**Point defects in crystals that contain zinc: substitution energy, maximum atomic spin moment and gap between filled and empty levels**

The table lists the substitution energy, maximum atomic spin moment and gap between filled and empty levels of 12 point defects in crystals that contain zinc, calculated with r2SCAN+rVV10 in the unnamed plane-wave code.

```
crystal,crystal structure,defect,substitution energy (eV),max. spin moment of an atom (μB),gap between filled and empty levels (eV)
TiZnO3,R3c,"Bi-doped, cell of 40 atoms",7.840,0.14,0.2
ZnTe,wurtzite,"Bi-doped, cell of 36 atoms",2.784,0.30,0.0
Mg3Zn2CdO6,P31m,"Cu-doped, cell of 36 atoms",2.755,0.63,0.0
ZnCN2,I-42d,"Se-doped, cell of 32 atoms",2.616,0.17,1.3
ZnGeN2,P3m1,"Sb-doped, cell of 36 atoms",2.433,0.14,0.0
ZnSnP2,I-42d,"W-doped, cell of 32 atoms",1.825,1.04,0.4
Zn2AlCuTe4,I-42m,"Sn-doped, cell of 40 atoms",1.706,0.13,0.2
ZnAg2I4,Pmn2_1,"Fe-doped, cell of 28 atoms",1.185,3.49,0.9
ZnS,P6_3mc,"Cr-doped, cell of 32 atoms",1.109,3.46,0.0
ZnH2O2,–,"Ni-doped, sheet, cell of 45 atoms",0.811,1.67,2.2
Cu2ZnSnS4,I-42m,"Cr-doped, cell of 40 atoms",0.747,3.41,0.2
ZnAg2GeTe4,I-4,"V-doped, cell of 32 atoms",-0.182,1.70,0.0
```

Crystals with a higher substitution energy tend to have a smaller maximum atomic spin moment. Bi-doped ZnTe deviates from this trend: its substitution energy (2.784 eV) exceeds that of Sn-doped Zn2AlCuTe4 (1.706 eV), yet its maximum atomic spin moment (0.30 μB) is larger than that of Sn-doped Zn2AlCuTe4 (0.13 μB). Fe-doped ZnAg2I4 and V-doped ZnAg2GeTe4 also depart from the trend. Fe-doped ZnAg2I4 has the higher substitution energy (1.185 eV against -0.182 eV), but its maximum atomic spin moment is larger than that of V-doped ZnAg2GeTe4 (3.49 μB against 1.70 μB). The maximum atomic spin moment ranges from 0.13 μB for Sn-doped Zn2AlCuTe4 to 3.49 μB for Fe-doped ZnAg2I4. The defects considered carry no charge, and the elemental phases serve as the source and sink of exchanged atoms.